### Ionisation energy and minimum direct gap for films that contain aluminium

The ionisation energy and minimum direct gap of 11 films that contain aluminium in this table come from HSE06@PBE calculations in GPAW 26.7.0. All geometries come from an earlier relaxation with r2SCAN.

```
crystal         crystal structure    film  ionisation energy (eV)  minimum direct gap (eV)
AlGa2Sb3(100)               I-4m2   6.6 Å                     5.0                     1.00
AlIn2Sb3(010)                Imm2  20.3 Å                     4.8                     1.14
InAlSb2(11-20)               P3m1   8.9 Å                     5.2                     1.87
Al2GaAs3(100)                Imm2  12.1 Å                     5.6                     2.01
Al4AsP3(010)                   Cm   7.9 Å                     6.1                     2.33
AlInAsP(11-20)               P3m1   8.2 Å                     5.8                     2.41
GaAlAs2(11-20)               P3m1   8.0 Å                     5.7                     2.42
AlP(11-20)               wurtzite   7.7 Å                     6.3                     2.73
Al3As2P(100)                I-4m2   4.0 Å                     6.2                     3.01
CaLaAlO4(100)                I4mm   3.7 Å                     5.8                     4.63
Al2O3(100)                   C2/m  11.6 Å                     8.2                     6.42
```

The largest minimum direct gap belongs to Al2O3(100) (6.42 eV), the smallest to AlGa2Sb3(100) (1.00 eV). A higher ionisation energy is mostly found in crystals whose minimum direct gap is larger. The trend fails for GaAlAs2(11-20) against Al4AsP3(010). Minimum direct gap: 2.42 eV and 2.33 eV. Ionisation energy: 5.7 eV and 6.1 eV. So GaAlAs2(11-20) has the larger minimum direct gap, yet its ionisation energy is lower. CaLaAlO4(100) is also an exception. Its minimum direct gap is larger than that of AlP(11-20) (4.63 eV against 2.73 eV), yet its ionisation energy is lower (5.8 eV against 6.3 eV). The 3 crystals that contain antimony have a mean minimum direct gap of 1.34 eV, the others one of 3.25 eV.